For 11 crystals of space group P-3m1, the table gives the elastic constant C12 and formation energy calculated with PET-OMAD-S in UPET 0.3.1.

| crystal | C12 (GPa) | formation energy (eV/atom) |
|---|---|---|
| SnPb2S3 | 27.68 | −0.5214 |
| Tl2PdSi2 | 34.70 | 0.1483 |
| Sc3Si2Cl | 44.27 | −0.9055 |
| Na2CuCl3 | 62.38 | −1.2844 |
| Ti2Nb4C3 | 90.88 | −0.6059 |
| Zr3CN2 | 127.30 | −1.6716 |
| Ta3SiB2 | 131.16 | −0.4910 |
| Zr2NbC2N | 135.37 | −1.2420 |
| Nb2VC3 | 169.49 | −0.5623 |
| Ru3Si2 | 186.09 | −0.3561 |
| W5Mo4 | 207.10 | −0.0046 |

Formation energy ranges from −1.6716 eV/atom for Zr3CN2 to 0.1483 eV/atom for Tl2PdSi2. For this set of crystals, formation energy and elastic constant C12 vary without any clear connection.